# Mean nearest-neighbour distance and surface energy across films that contain sulfur

Below are mean nearest-neighbour distance and surface energy of 9 films that contain sulfur. The values come from MACE-MPA-0 calculations run in MACE.

```
crystal            crystal structure   film  mean nearest-neighbour distance (Å)  surface energy (J/m²)
Zn2SeS(11-20)                    R3m  7.8 Å                               2.3432                  0.345
LiMnS2(11-20)                   R-3m  7.0 Å                               2.3739                  0.502
Mg3ZnS4(11-20)                 P-6m2  8.4 Å                               2.3993                  0.519
ZrS2(010)                     P2_1/c  9.5 Å                               2.4679                  0.822
Li2ScBiS4(010)                  C2/m  5.7 Å                               2.4922                  0.722
Cd3Se2S(10-10)                 P-3m1  6.8 Å                               2.5745                  0.431
HgPbS2(11-20)                    R3m  8.2 Å                               2.5816                  0.192
Y2Se2S(11-20)                  P-6m2  6.6 Å                               2.6693                  0.660
Sn2Pb3Se4S(11-20)                R3m  6.4 Å                               2.7478                  0.342
```

Of all entries, Sn2Pb3Se4S(11-20) shows the largest mean nearest-neighbour distance (2.7478 Å) and Zn2SeS(11-20) the smallest (2.3432 Å). Mean nearest-neighbour distance and surface energy show no clear relation in this table.